## Crystals of space group P3m1: lattice parameter a and density

The table lists 9 crystals of space group P3m1 together with their lattice parameter a and density, as calculated with LDA in ABINIT 10.8.3.

| crystal | a (Å) | density (g/cm³) |
|---|---|---|
| MgCdSe2 | 4.2140 | 4.7 |
| AlInAs2 | 4.1041 | 4.9 |
| Ga2InAs2P | 4.0043 | 5.3 |
| Si5C | 3.5406 | 2.6 |
| Sc2InN3 | 3.4364 | 4.8 |
| GaIn3N4 | 3.4115 | 7.0 |
| Ga5InN6 | 3.2026 | 6.5 |
| ScGa5N6 | 3.1946 | 5.8 |
| AlB2PN2 | 2.9483 | 3.2 |

- Knowing the density of a crystal in this table tells us little about its lattice parameter a.
- Averaged over the 5 crystals that contain nitrogen, the lattice parameter a is 3.2387 Å. The other crystals average 3.9657 Å.
- Of the crystals in the table, MgCdSe2 has the largest lattice parameter a, at 4.2140 Å, and AlB2PN2 the smallest, at 2.9483 Å.